This table holds the calculated density of states near the Fermi level and Fermi velocity of 10 crystals of two elements. The calculations were done in SIESTA at the vdW-DF-cx level. The crystal structures had been relaxed with r2SCAN before these calculations. The mean atomic mass in the table is not a calculated result. It follows directly from the formula.

| crystal | DOS within 0.2 eV of the Fermi level (states/eV per atom) | mean Fermi velocity (×10⁵ m/s) | mean atomic mass (u) |
|---|---|---|---|
| IrMo (Pmma) | 0.69 | 5.66 | 144.1 |
| RuW (Imma) | 1.08 | 3.20 | 142.5 |
| NbRe (Cmmm) | 0.59 | 7.13 | 139.6 |
| NbMo (Cmmm) | 0.62 | 7.63 | 94.4 |
| TiPd (Pmma) | 1.18 | 2.94 | 77.1 |
| VRu (Imma) | 0.92 | 3.55 | 76.0 |
| V2Mo (I4/mmm) | 1.19 | 3.99 | 65.9 |
| Ti2Mo (I4/mmm) | 1.64 | 2.58 | 63.9 |
| FeCo3 (Cu3Au type) | 1.11 | 2.93 | 58.2 |
| TiAl (P4/nmm) | 0.96 | 2.49 | 37.4 |

On the whole, a higher Fermi velocity tends to come with a higher mean atomic mass. This does not hold for NbMo and IrMo. The Fermi velocity of NbMo is higher (7.63 ×10⁵ m/s against 5.66 ×10⁵ m/s), but its mean atomic mass of 94.4 u is lower than the 144.1 u of IrMo.